## Table of band gaps for crystals with the cubic perovskite structure

The table lists the calculated band gaps of 7 crystals with the cubic perovskite structure, obtained with LDA in Elk. All crystal structures were relaxed beforehand with PBE. Unlike the other columns, the mean atomic mass follows directly from the formula.

| crystal | band gap (eV) | mean atomic mass (u) |
|---|---|---|
| SrSnO3 | 0.779 | 50.9 |
| SrHfO3 | 3.596 | 62.8 |
| MgSnO3 | 0.761 | 38.2 |
| BaIrO3 | 0.000 | 75.5 |
| BaMoO3 | 0.000 | 56.3 |
| AlInO3 | 0.000 | 38.0 |
| CaSnO3 | 1.173 | 41.4 |

Across the table, the band gap gives no clear indication of the mean atomic mass. In the series MgSnO3 0.761 eV, CaSnO3 1.173 eV, SrSnO3 0.779 eV, one element moves down its group, but the band gap does not change in one direction throughout.

As is usual for LDA, the calculated band gaps are expected to be smaller than measured ones.